**Crystals that contain hafnium: band gaps**

In this experiment 12 crystals that contain hafnium were calculated with B3LYP in VASP 6.6.1, and their band gaps are set out below. The structures used here come from an earlier relaxation carried out with LDA. The column of mean atomic mass derives from the formula alone, not from the calculations.

```
crystal,structure,mean atomic mass (u),band gap (eV)
Hf2TeSO2,P2_1,91.44,3.2
ZrHfTeSO2,P2_1,76.90,3.0
SrHfO3,cubic perovskite,62.82,5.7
ZrHfO4,Cmmm,55.62,5.7
Hf2SiGeO8,C2/m,48.81,3.8
HfSiO4,Cmmm,45.10,4.0
Zr2HfTiO8,Immm,44.73,4.5
HfSiGeSnO8,P-1,43.83,4.5
HfSi2N4,R3m,41.53,4.1
HfSi4GeN8,R3m,33.97,3.4
HfSi5N8,I-4,30.78,5.3
HfSi7C8,P3m1,29.45,2.3
```

The mean atomic mass and the band gap show no evident connection here. Calculations of this kind do not show whether all of these crystals can be made, and some of them exist only on paper.